## Electron affinity, band gap and ionisation energy calculated for films with (11-20) faces

For 9 films with (11-20) faces, the electron affinity, band gap and ionisation energy are given in the following table. The values were obtained from calculations with PBEsol in GPAW. Before these calculations, the crystal structures had been relaxed with PBE.

```
crystal            crystal structure             film  electron affinity (eV)  band gap (eV)  ionisation energy (eV)
ZnHgBiBr(11-20)                 P3m1            9.4 Å                   4.182          0.488                    4.67
GeSn2Te2Se(11-20)               P3m1            8.7 Å                   3.923          0.771                    4.69
InBP2(11-20)                     R3m            7.4 Å                   4.469          0.552                    5.02
SiC(11-20)                  wurtzite  7.7 Å, H-capped                   2.218          2.917                    5.13
Cd2SeS(11-20)                   R-3m            4.0 Å                   4.331          1.073                    5.40
AlN(11-20)                  wurtzite            4.7 Å                   3.406          2.022                    5.43
GaAlN2(11-20)                   P3m1            4.8 Å                   3.971          1.546                    5.52
AlGaPN(11-20)                    R3m            3.5 Å                   3.504          2.391                    5.90
BN(11-20)                   wurtzite            3.8 Å                   4.036          2.111                    6.15
```

The largest band gap in the table is found for SiC(11-20) (2.917 eV), and the smallest band gap for ZnHgBiBr(11-20) (0.488 eV). It can be seen that electron affinity and band gap mostly run in opposite directions: the crystals with a larger electron affinity usually have a smaller band gap.

Not all crystals follow the trend, as BN(11-20) and GeSn2Te2Se(11-20) show. The electron affinity is larger for BN(11-20) (4.036 eV versus 3.923 eV), but the band gap of BN(11-20), 2.111 eV, is larger than that of GeSn2Te2Se(11-20), 0.771 eV. The 4 crystals that contain nitrogen have a mean band gap of 2.018 eV. For the others, a mean of 1.160 eV is found.